For each of 7 crystals that contain tin, the transverse speed of sound, Poisson's ratio and elastic constant C11 were calculated with LDA, using CP2K, and are entered in the table.

```
crystal             transverse speed of sound (km/s)  Poisson's ratio  C11 (GPa)
SnO2 (Pa-3)                                    3.888             0.27        361
Ge3Sn5 (P-43m)                                 2.385             0.24         85
SnPb2SeS2 (I4/mmm)                             2.153             0.27        109
Cs2HgSnTe4 (I-42m)                             1.238             0.30         34
Ge5Sn2C (R3m)                                  2.895             0.23        144
La2SnPbO6 (R-3)                                2.345             0.32        217
La3Sn (Cu3Au type)                             1.893             0.28         75
```

Where the elastic constant C11 is higher, the transverse speed of sound tends to be higher as well. Against the trend, SnPb2SeS2 has a transverse speed of sound of 2.153 km/s, lower than the 2.385 km/s of Ge3Sn5, even though its elastic constant C11 of 109 GPa is higher than the 85 GPa of Ge3Sn5.